### Data brief: lattice parameter a and density of crystals of space group Fm-3m that contain sulfur

Below are lattice parameter a and density of 8 crystals of space group Fm-3m that contain sulfur. None of the values is measured. They were computed in UPET with PET-OMat-S. Unlike the other columns, the mean atomic mass is taken from the formula.

```
crystal,a (Å),mean atomic mass (u),density (g/cm³)
Sr2FeSO6,7.6688,35.91,5.29
CrMoS6,9.1702,42.54,2.93
Co9S8,9.8299,46.29,5.50
LaMgNi2S6,9.0253,47.30,4.27
La2MnNiS6,9.1908,58.38,4.99
Sr2NiWS6,9.4224,61.01,4.84
Sr2CoWS6,9.4367,61.04,4.82
Ba3WS6,10.5761,78.82,4.43
```

The mean atomic mass and the lattice parameter a tend to rise together. Crystals with a higher mean atomic mass mostly have a larger lattice parameter a. The trend fails for La2MnNiS6 and Co9S8. By mean atomic mass, La2MnNiS6 is ahead: 58.38 u against 46.29 u. By lattice parameter a, the result is smaller for La2MnNiS6: 9.1908 Å against 9.8299 Å. At the top of the lattice parameter a range is Ba3WS6, with 10.5761 Å. At the bottom is Sr2FeSO6, with 7.6688 Å. A mean lattice parameter a of 9.8117 Å holds for the 3 crystals that contain tungsten. The remaining ones average 8.9770 Å.